### Crystals of space group R-3m: calculated minimum optical phonon frequency and maximum zone-centre phonon frequency without LO shift

For 10 crystals of space group R-3m, the table reports minimum optical phonon frequency and maximum zone-centre phonon frequency without LO shift as obtained from calculations with EAM. These calculations were carried out in LAMMPS.

\begin{tabular}{lrr}
\hline
crystal & min. optical phonon at Γ (cm⁻¹) & max. phonon at Γ, no LO shift (cm⁻¹) \\
\hline
Co4PdPt & -92 & 271.9 \\
Ta7Cu6 & 21 & 317.7 \\
Ag2Au5 & 24 & 149.3 \\
Cu3Pb & 34 & 282.5 \\
Co3Ag2 & 57 & 290.8 \\
AuPt & 58 & 143.5 \\
AgPt & 76 & 186.1 \\
CuPt & 93 & 243.3 \\
CoCu & 122 & 300.2 \\
AlNi & 196 & 372.5 \\
\hline
\end{tabular}

Knowing the minimum optical phonon frequency of a crystal in this table says little about its maximum zone-centre phonon frequency without LO shift. With 57 cm⁻¹ and 58 cm⁻¹, the minimum optical phonon frequencies of Co3Ag2 and AuPt are close. Their maximum zone-centre phonon frequencies without LO shift of 290.8 cm⁻¹ and 143.5 cm⁻¹ are not. A structure with an imaginary phonon frequency is not stable in its present form. In the table, such frequencies appear as negative values.